Crystals of three elements: calculated bulk modulus and Young's modulus

The table below gives the bulk modulus and Young's modulus for 6 crystals of three elements. All values were obtained from PET-MAD-S 1.6 calculations carried out in UPET.

| crystal | structure | bulk modulus (GPa) | Young's modulus (GPa) |
|---|---|---|---|
| TiV2C3 | Immm | 232.9 | 402.31 |
| Si3Pb3N8 | R3 | 145.1 | 125.63 |
| YGaN2 | Cm | 129.5 | 131.89 |
| Cd4HgSe5 | I-4m2 | 47.7 | 39.70 |
| La3AlP | Pm-3m | 46.8 | 66.70 |
| BaSrBi | Imm2 | 24.4 | 42.50 |

A higher bulk modulus is, for most of the crystals, accompanied by a higher Young's modulus. For Si3Pb3N8 and YGaN2 the trend is reversed: Si3Pb3N8 has the higher bulk modulus of the two (145.1 GPa against 129.5 GPa), while its Young's modulus is lower (125.63 GPa against 131.89 GPa). Of all entries, the Young's modulus is highest for TiV2C3, at 402.31 GPa, and lowest for Cd4HgSe5, at 39.70 GPa.